We calculated the effective electron mass, lattice parameter a and density of 6 crystals of space group R3 with optB88-vdW, using SIESTA, and collected the results in the table below.

| crystal | electron mass (mₑ) | a (Å) | density (g/cm³) |
|---|---|---|---|
| Cd2AsPSe6 | 0.17 | 6.6400 | 5.2 |
| ScGaIn2O6 | 0.27 | 5.4056 | 6.0 |
| LuAlGa2O6 | 0.31 | 5.1824 | 6.8 |
| LuAlGa2Se6 | 0.08 | 6.7393 | 5.6 |
| Li2NbBiO6 | 0.62 | 5.4265 | 5.6 |
| LuAlGa2S6 | 0.18 | 6.3794 | 4.3 |

- The effective electron mass is largest for Li2NbBiO6 (0.62 mₑ) and smallest for LuAlGa2Se6 (0.08 mₑ).
- Ordering the crystals by rising lattice parameter a puts them roughly in order of falling effective electron mass.
- Li2NbBiO6 and ScGaIn2O6 are an exception. Li2NbBiO6 has a larger lattice parameter a than ScGaIn2O6 (5.4265 Å and 5.4056 Å), but a larger effective electron mass (0.62 mₑ and 0.27 mₑ).
- ScGaIn2O6 and Li2NbBiO6 are almost level in lattice parameter a, at 5.4056 Å and 5.4265 Å. In effective electron mass they are well apart, at 0.27 mₑ and 0.62 mₑ.